For 10 crystals of space group P4/mmm, we calculated the volume per atom and density with PBE, using VASP, and collect the results in the following table. Unlike the other columns, the mean atomic mass does not come from the calculations but simply from the formula.

```
crystal  volume per atom (Å³)  mean atomic mass (u)  density (g/cm³)
Be2SO3                    9.7                  16.3              2.8
Al5Cu                    15.5                  33.1              3.5
Y2ZnB4                   13.6                  40.9              5.0
CaSc                     31.9                  42.5              2.2
GeSb3O2                  22.8                  78.3              5.7
Pd4B                     18.8                  87.3              7.7
LaTlS2                   27.3                 101.9              6.2
La                       36.7                 138.9              6.3
BiSb4                    32.0                 139.2              7.2
HfW2Te2                  22.9                 160.3             11.6
```

The largest volume per atom in the table belongs to La, with 36.7 Å³, and the smallest volume per atom to Be2SO3, with 9.7 Å³. Looking down the table, one sees that the volume per atom mostly follows the mean atomic mass: crystals with a higher mean atomic mass usually have a larger volume per atom. A comparison of Pd4B with CaSc runs against this tendency: Pd4B has a higher mean atomic mass (87.3 u against 42.5 u), and yet its volume per atom, 18.8 Å³, is smaller than the 31.9 Å³ of CaSc.

PBE usually gives volumes slightly larger than measured ones, and so densities that are slightly too low.